For 10 films with (11-20) faces we compute the electron affinity, ionisation energy and band gap with SCAN in VASP 6.6.1. The table gives the values. The structures come from a prior relaxation with r2SCAN.

| crystal | crystal structure | film | electron affinity (eV) | ionisation energy (eV) | band gap (eV) |
|---|---|---|---|---|---|
| Al2O3(11-20) | R3m | 7.5 Å | 3.07 | 6.98 | 3.909 |
| MgZnO2(11-20) | P3m1 | 9.8 Å | 3.39 | 5.91 | 2.529 |
| Cd2TeSe(11-20) | P3m1 | 6.7 Å | 3.85 | 5.83 | 1.987 |
| KYS2(11-20) | R-3m | 4.1 Å | 2.05 | 5.58 | 3.526 |
| Si4GeSn(11-20) | P3m1 | 4.0 Å, H-capped | 2.96 | 5.23 | 2.266 |
| Ge(11-20) | P6_3/mmc | 8.0 Å, H-capped | 3.14 | 4.75 | 1.611 |
| NaBeAs(11-20) | P6_3/mmc | 7.6 Å | 2.72 | 4.75 | 2.029 |
| NaLaO2(11-20) | R-3m | 5.4 Å | 1.25 | 3.49 | 2.246 |
| Na2PtC2(11-20) | P-3m1 | 4.5 Å | 2.01 | 2.95 | 0.942 |
| Cs2O(11-20) | R-3m | 8.2 Å | 1.02 | 2.02 | 1.008 |

Among the crystals, Al2O3(11-20) reaches the largest band gap with 3.909 eV, while Na2PtC2(11-20) shows the smallest band gap with 0.942 eV. The ionisation energy and the band gap tend to move together: where the ionisation energy is higher, the band gap is usually larger too. A comparison of Cd2TeSe(11-20) and Si4GeSn(11-20) runs against this tendency. Cd2TeSe(11-20) has the higher ionisation energy of the two (5.83 eV against 5.23 eV), while its band gap (1.987 eV) is smaller than that of Si4GeSn(11-20) (2.266 eV).